The band gaps given here for 10 crystals of three elements are results of rSCAN calculations run in GPAW 26.7.0. The structures were not relaxed with the method used here but with r2SCAN. The mean atomic mass column is derived from the formula, not from the calculations.

```
crystal,band gap (eV),mean atomic mass (u)
BeSO4 (I-4),7.87,18
CsK3F4 (Pm-3m),5.70,41
NaLi3I4 (Pm-3m),4.78,69
Si3SnO8 (Fmm2),4.23,28
Al2CO (I-42d),2.32,20
Al2TeC (I-42d),1.08,48
HfSnS4 (Imma),0.73,71
SiGe6Pb (Amm2),0.00,84
TaVGe4 (Pmc2_1),0.00,87
Pd4Pt2Ge3 (Amm2),0.00,115
```

Most crystals with a higher mean atomic mass show a smaller band gap. The tendency does not hold for CsK3F4 and Al2CO. Although CsK3F4 has a higher mean atomic mass, 41 u against 20 u, its band gap of 5.70 eV is larger than the 2.32 eV of Al2CO. For the 3 crystals that contain germanium, the mean band gap is 0.00 eV, against 3.82 eV for the rest.